# A table of density of states near the Fermi level and maximum atomic spin moment for point defects in crystals that contain vanadium

What follows is a table of 7 point defects in crystals that contain vanadium with their density of states near the Fermi level and maximum atomic spin moment, each value calculated with LDA in CP2K. The crystal structures themselves had been relaxed beforehand with PBEsol.

| crystal | crystal structure | defect | DOS within 0.4 eV of the Fermi level (states/eV per atom) | max. spin moment of an atom (μB) |
|---|---|---|---|---|
| VCo4Ni3Si4 | Pm | 25% Cu | 0.765 | 0.2 |
| VGe3 | Pm-3n | V vacancy, cell of 31 atoms | 0.680 | 1.9 |
| V2CO2 | – | Sc-doped, sheet, cell of 20 atoms | 0.566 | 0.5 |
| V2PC | P6_3/mmc | 6.25% Cr | 0.505 | 0.0 |
| VSbO4 | I-4m2 | O vacancy (next to 1 Sb and 2 V), cell of 23 atoms | 0.380 | 1.4 |
| VAl3 | I4/mmm | 11.1% Cr | 0.322 | 1.0 |
| Mg4VN4 | P-43m | 25% C | 0.013 | 0.0 |

No crystal in the table has a density of states near the Fermi level above that of VCo4Ni3Si4 with 25% Cu, which is 0.765 states/eV per atom, or below that of Mg4VN4 with 25% C, which is 0.013 states/eV per atom. In this set of crystals, knowing the maximum atomic spin moment tells you little about the density of states near the Fermi level.